## Calculated distance to the site's neighbours and change in volume per atom of point defects in crystals that contain copper

Below are calculated values of the distance to the site's neighbours and change in volume per atom for 14 point defects in crystals that contain copper. The method is PET-OMat-S, and the program is UPET 0.3.1.

| crystal | crystal structure | defect | mean distance to neighbours (Å) | change in volume (%) |
|---|---|---|---|---|
| Al2CuAg | P2/m | 25% Ge, +2.4% biaxial strain in the (001) plane | 2.823 | 0.95 |
| CuAg | R-3m | Cd-doped, cell of 32 atoms | 2.867 | 1.81 |
| NaCu2 | cubic Laves | Zn-doped, cell of 24 atoms | 2.570 | 1.30 |
| CuBSe2 | I-42d | I-doped, cell of 32 atoms | 2.465 | 2.32 |
| AlNiCuRu | F-43m | Pd-doped, cell of 32 atoms | 2.626 | 1.38 |
| MgCuSb | half-Heusler | 12.5% Ag | 2.707 | -0.15 |
| Co3Ni4Cu | P3m1 | 6.25% Pd | 2.530 | 1.49 |
| CuPSe | Pnma | Ni-doped, cell of 24 atoms | 2.281 | -1.05 |
| GaCuSe2 | P3m1 | Sn-doped, cell of 36 atoms | 2.930 | 1.12 |
| ZnCu2GeS4 | I-4 | Ga-doped, cell of 32 atoms | 2.304 | 0.07 |
| NiCu | P-6m2 | 20% Fe | 2.540 | 0.89 |
| Cu | fcc | 6.25% Ag | 2.629 | 3.38 |
| Ca3ZnCu2O6 | P2/m | 16.7% N | 1.757 | 9.39 |
| CaCuP | P6_3/mmc | 25% Cd | 2.541 | 8.23 |

Of all crystals in the table, Ca3ZnCu2O6 with 16.7% N has the largest change in volume per atom, at 9.39 %. The smallest change in volume per atom belongs to Ni-doped CuPSe, at -1.05 %. The data give no clear trend between the change in volume per atom and the distance to the site's neighbours.